### Densities of states near the Fermi level of crystals that contain carbon

The values of densities of states near the Fermi level in this table are calculated, not measured. They come from PBE runs in SIESTA for 9 crystals that contain carbon. Structures were relaxed beforehand with PBEsol. The mean atomic mass needs no calculation. The formula fixes it.

```
crystal      structure  mean atomic mass (u)  DOS within 0.2 eV of the Fermi level (states/eV per atom)
NbSi3C4          P-4m2                    28                                                       0.35
Cr4AlGaC2        P-6m2                    41                                                       0.78
Ti4Ga2CN         P-3m1                    45                                                       0.41
InAgB2C2         P-3m1                    45                                                       0.18
TiCr2WC2          P4mm                    60                                                       0.60
Mn3In2Ru3C2       Pmmm                    72                                                       0.63
HfGeSnC           P3m1                    95                                                       0.49
Hf3C2N            Immm                    96                                                       0.17
TaGe2Pb2C         P3m1                   125                                                       0.52
```

In this set, the density of states near the Fermi level does not follow the mean atomic mass in any clear way. The mean atomic mass hardly separates HfGeSnC (95 u) from Hf3C2N (96 u). The density of states near the Fermi level does, with 0.49 states/eV per atom against 0.17 states/eV per atom. Of all entries, Cr4AlGaC2 shows the highest density of states near the Fermi level (0.78 states/eV per atom). The lowest density of states near the Fermi level belongs to Hf3C2N (0.17 states/eV per atom).